The following table gives calculated Poisson's ratio, maximum zone-centre phonon frequency without LO shift, formation energy and transverse speed of sound for 9 crystals of space group Amm2. The calculations used SevenNet-0 and were carried out in SevenNet.

```
crystal     Poisson's ratio  max. phonon at Γ, no LO shift (cm⁻¹)  formation energy (eV/atom)  transverse speed of sound (km/s)
Li8GePbO8             0.277                                660.12                      −1.808                               3.0
SrCaHf2O6             0.281                                696.07                      −3.346                               3.0
Zr3TiSe8              0.284                                265.12                      −1.195                               1.4
Ta2NbN3               0.301                                570.90                      −1.018                               3.5
Ta2Nb3C2N3            0.309                                597.45                      −0.666                               3.5
BaSrRu2O6             0.322                                460.68                      −1.713                               2.9
YTaPt2                0.403                                169.34                      −0.857                               1.5
NiCu2Sn               0.405                                226.61                      −0.079                               1.7
AuPd5Sn2              0.441                                159.10                      −0.438                               1.2
```

The table shows an inverse tendency between maximum zone-centre phonon frequency without LO shift and Poisson's ratio. A higher maximum zone-centre phonon frequency without LO shift mostly comes with a lower Poisson's ratio. Ta2Nb3C2N3 and Zr3TiSe8 go against this tendency. The maximum zone-centre phonon frequency without LO shift of Ta2Nb3C2N3 (597.45 cm⁻¹) is higher than that of Zr3TiSe8 (265.12 cm⁻¹), yet its Poisson's ratio (0.309) is higher than the Poisson's ratio of Zr3TiSe8 (0.284).

Whether all of these crystals can be made is not something these calculations show, and a few exist only on paper.